# Crystals of four elements: effective electron mass and minimum direct gap

This brief covers 6 crystals of four elements. The effective electron mass and minimum direct gap in the table come from my OFR2 calculations in VASP 6.6.1. Before these calculations, all structures were relaxed with HSE06. I took the mean atomic mass from the formula, not from the calculations.

```
crystal	mean atomic mass (u)	electron mass (mₑ)	minimum direct gap (eV)
ZnAlNO (Pca2_1)	30.59	0.284	2.3
Mg2CdSeS2 (Cmc2_1)	50.69	0.228	2.5
AlGa3Ag4Te8 (C2)	105.53	0.077	0.6
AlGa3Ag4Se8 (C2)	81.21	0.093	0.7
ZnSnAsP (I2_12_12_1)	72.50	0.040	0.5
Be2Cd3Se4S (I-4m2)	70.32	0.139	1.2
```

Where the minimum direct gap is larger, the effective electron mass is usually larger too. Compare Mg2CdSeS2 with ZnAlNO: Mg2CdSeS2 has the larger minimum direct gap (2.5 eV versus 2.3 eV), but an effective electron mass (0.228 mₑ) that is smaller than that of ZnAlNO (0.284 mₑ). The minimum direct gap is largest for Mg2CdSeS2 and smallest for ZnSnAsP, at 2.5 eV and 0.5 eV respectively.